We calculated the densities of states near the Fermi level for 8 crystals that contain titanium with MS2 in GPAW. The results are given in the table. The structures used here had first been relaxed with a different method, PBE+D3(BJ). We obtained the mean atomic mass from the formula of each crystal, not from the calculations.

| crystal | structure | mean atomic mass (u) | DOS within 0.2 eV of the Fermi level (states/eV per atom) |
|---|---|---|---|
| ZrHfTiTe6 | R3 | 120.35 | 0.36 |
| TiSnTe4 | P3m1 | 112.83 | 0.48 |
| TiWTe2Se2 | P-6m2 | 107.47 | 0.43 |
| TiTe2 | CdI2 type | 101.02 | 0.41 |
| TiSe2 | CdI2 type | 68.60 | 0.24 |
| TiSnSe2S2 | P2/m | 64.77 | 0.19 |
| TiSeS | P3m1 | 52.97 | 0.18 |
| TiS2 | CdI2 type | 37.33 | 0.09 |

Of all entries, TiSnTe4 had the highest density of states near the Fermi level (0.48 states/eV per atom) and TiS2 the lowest density of states near the Fermi level (0.09 states/eV per atom). When the crystals were compared by density of states near the Fermi level and by mean atomic mass, a higher density of states near the Fermi level was mostly matched by a higher mean atomic mass. For TiWTe2Se2 compared with ZrHfTiTe6, the tendency was reversed. The density of states near the Fermi level was 0.43 states/eV per atom against 0.36 states/eV per atom, while the mean atomic mass was 107.47 u against 120.35 u, so TiWTe2Se2 had the higher density of states near the Fermi level and still the lower mean atomic mass. With only one element exchanged for its heavier group partner at each step, the density of states near the Fermi level went up every time: TiS2 0.09 states/eV per atom, TiSe2 0.24 states/eV per atom, TiTe2 0.41 states/eV per atom. We split the table into the 4 crystals that contain tellurium and the others. The mean density of states near the Fermi level was 0.42 states/eV per atom for the first group and 0.17 states/eV per atom for the second.